### Computed minimum direct gaps of crystals of space group P4/nmm

The table below lists the minimum direct gaps of 8 crystals of space group P4/nmm, calculated with HSE06 in VASP 6.6.1. The geometries are taken from an earlier relaxation carried out with PBE+D3(BJ). The mean atomic mass in the table is not a calculated result but follows directly from the chemical formula.

\begin{tabular}{lrr}
\hline
crystal & mean atomic mass (u) & minimum direct gap (eV) \\
\hline
LaIO & 93.9 & 4.6 \\
ZnSe & 72.2 & 2.6 \\
AgI & 117.4 & 2.3 \\
SrO & 51.8 & 4.7 \\
SrIF & 77.8 & 5.5 \\
BaSnF4 & 55.3 & 4.6 \\
CuBr & 71.7 & 2.4 \\
ZnCdSn2O4 & 59.9 & 1.7 \\
\hline
\end{tabular}

Of the crystals in the table, SrIF has the largest minimum direct gap, at 5.5 eV, and ZnCdSn2O4 has the smallest, at 1.7 eV. Across these crystals, knowing the mean atomic mass says little about the minimum direct gap.